### Memo on density and c-axis product of resistivity and mean free path of crystals of space group P3m1

The table below lists the density and c-axis product of resistivity and mean free path of 8 crystals of space group P3m1, which I calculated with PBEsol in the unnamed plane-wave code.

| crystal | density (g/cm³) | c-axis product of resistivity and mean free path (×10⁻¹⁶ Ω m²) |
|---|---|---|
| ZrMoN | 8.078 | 14.662 |
| TiTaCN | 10.375 | 9.352 |
| MoSi2C3 | 4.697 | 99.598 |
| Ta3MoN2 | 14.276 | 9.967 |
| Ga2Cu3Ag | 8.843 | 9.773 |
| Al2Cu3Ag | 7.173 | 9.652 |
| Hf2WCN2 | 14.312 | 41.346 |
| TaAlCN | 7.829 | 28.548 |

- I see no clear relation between density and c-axis product of resistivity and mean free path in this table.
- No crystal in the table exceeds MoSi2C3 in c-axis product of resistivity and mean free path (99.598 ×10⁻¹⁶ Ω m²), and none falls below TiTaCN (9.352 ×10⁻¹⁶ Ω m²).
- Crystals that contain carbon (4 of them) average 44.711 ×10⁻¹⁶ Ω m² in c-axis product of resistivity and mean free path, while the remaining ones average 11.014 ×10⁻¹⁶ Ω m².